## Calculated volume per atom, elastic constant C13 and Young's modulus of crystals of space group I4/mmm

The table below collects the volume per atom, elastic constant C13 and Young's modulus of 9 crystals of space group I4/mmm, all of them calculated with PET-OMat-S in UPET.

```
crystal,volume per atom (Å³),C13 (GPa),Young's modulus (GPa)
Mg2Ni4RhRuC2,11.81,100.57,221
Sc2InN3,12.06,116.75,289
Co3Pt2Si10,14.10,123.45,132
FePd4Pt3,15.10,137.07,156
MnPt4,15.20,132.69,170
TaAl2Ag,16.81,100.64,118
YZn4Al8,17.11,63.41,41
ZrFe2Sn2,18.93,88.96,86
CdPb4Se5,28.92,13.14,56
```

Comparing the volume per atom with the Young's modulus, one finds that a larger volume per atom goes with a lower Young's modulus in most of the table. Compare MnPt4 and Co3Pt2Si10. Although the volume per atom of MnPt4 is larger (15.20 Å³ against 14.10 Å³), its Young's modulus (170 GPa) is higher than the 132 GPa of Co3Pt2Si10. The volumes per atom range from 11.81 Å³ for Mg2Ni4RhRuC2 up to 28.92 Å³ for CdPb4Se5.